# Calculated minimum direct gaps of crystals that contain phosphorus

For 9 crystals that contain phosphorus, the minimum direct gaps were calculated in VASP with TPSS. The results are tabulated here. The structures used here were first relaxed with PBE. Mean atomic mass is taken from the formula, not from the calculations.

```
crystal       structure  mean atomic mass (u)  minimum direct gap (eV)
Al2GaInP4            Pm                  45.3                      1.5
Al2In2SbAs2P       Pmm2                  73.3                      0.6
ZnSiP2            I-42d                  38.9                      1.4
AlIn5P6              Cm                  65.6                      1.0
Li3PO4           Pmn2_1                  14.5                      6.2
AlGa2P3O12           C2                  25.1                      5.1
Li2TaPO6             R3                  32.2                      4.0
Al4As3P            P3m1                  45.5                      2.0
Al5GaAs4P2           Cm                  47.2                      1.7
```

In most cases, the mean atomic mass is lower where the minimum direct gap is larger. Al4As3P has a larger minimum direct gap than ZnSiP2 (2.0 eV against 1.4 eV). Its mean atomic mass is nevertheless higher: 45.5 u against 38.9 u. The 3 crystals that contain oxygen have a mean minimum direct gap of 5.1 eV, the others one of 1.4 eV. Al2In2SbAs2P sits at the bottom in minimum direct gap with 0.6 eV. Li3PO4 sits at the top with 6.2 eV.